Here we have 10 crystals with the rutile structure, and the table gives their band gaps as we calculate them with PBE+D3(BJ) in the unnamed plane-wave code. We don't compute the mean atomic mass. It follows directly from the chemical formula.

```
crystal,mean atomic mass (u),band gap (eV)
GeO2,35,1.4
SnO2,50,0.8
MgC2,16,2.5
MgF2,21,7.0
TiO2,27,1.9
PbO2,80,0.1
IrO2,75,0.0
SiO2,20,5.3
MgH2,9,3.8
ZnF2,34,3.5
```

MgF2 has the largest band gap in the table, 7.0 eV, and IrO2 has the smallest, 0.0 eV. When the band gap goes up, the mean atomic mass mostly goes down. MgF2 breaks this: its band gap is 7.0 eV against 2.5 eV for MgC2, so it has the larger band gap, yet its mean atomic mass of 21 u is higher than the 16 u of MgC2.